Calculations with PBE in VASP gave the lattice parameter a and minimum direct gap of 13 crystals of space group I-42m that contain selenium. The table shows the results. The mean atomic mass comes from the chemical formula, not from the calculations.

| crystal | a (Å) | minimum direct gap (eV) | mean atomic mass (u) |
|---|---|---|---|
| Rb3TaSe4 | 7.39 | 2.339 | 94.15 |
| Rb3NbSe4 | 7.38 | 2.048 | 83.15 |
| GaHgSe2 | 6.90 | 0.638 | 107.06 |
| Y2ZnSe4 | 6.83 | 1.679 | 79.87 |
| NaMn2InSe4 | 6.16 | 1.516 | 70.45 |
| Sc2ZnSe4 | 5.98 | 2.110 | 67.31 |
| Zn2InAgSe4 | 5.93 | 0.380 | 83.67 |
| In2CdSe4 | 5.89 | 0.752 | 93.99 |
| LiZn2InSe4 | 5.84 | 1.360 | 71.05 |
| ScZn2CuSe4 | 5.73 | 1.387 | 69.39 |
| Zn2AlCuSe4 | 5.70 | 0.821 | 67.15 |
| ZnGa2Se4 | 5.53 | 1.001 | 74.39 |
| ZnAl2Se4 | 5.49 | 1.956 | 62.18 |

Rb3TaSe4 has the largest lattice parameter a in the table, 7.39 Å. ZnAl2Se4 has the smallest, 5.49 Å. The lattice parameter a tends to follow the mean atomic mass. When the mean atomic mass is higher, the lattice parameter a is mostly larger. An exception is ZnGa2Se4. Its mean atomic mass of 74.39 u is higher than the 67.31 u of Sc2ZnSe4. Its lattice parameter a of 5.53 Å is smaller than the 5.98 Å of Sc2ZnSe4. This is not the only exception. For In2CdSe4 and Y2ZnSe4, the mean atomic mass is 93.99 u and 79.87 u, so In2CdSe4 has the higher mean atomic mass. The lattice parameter a is 5.89 Å for In2CdSe4 and 6.83 Å for Y2ZnSe4, so the lattice parameter a of In2CdSe4 is smaller. Crystals that contain zinc number 8. On average their lattice parameter a is 5.88 Å, against 6.74 Å for the others.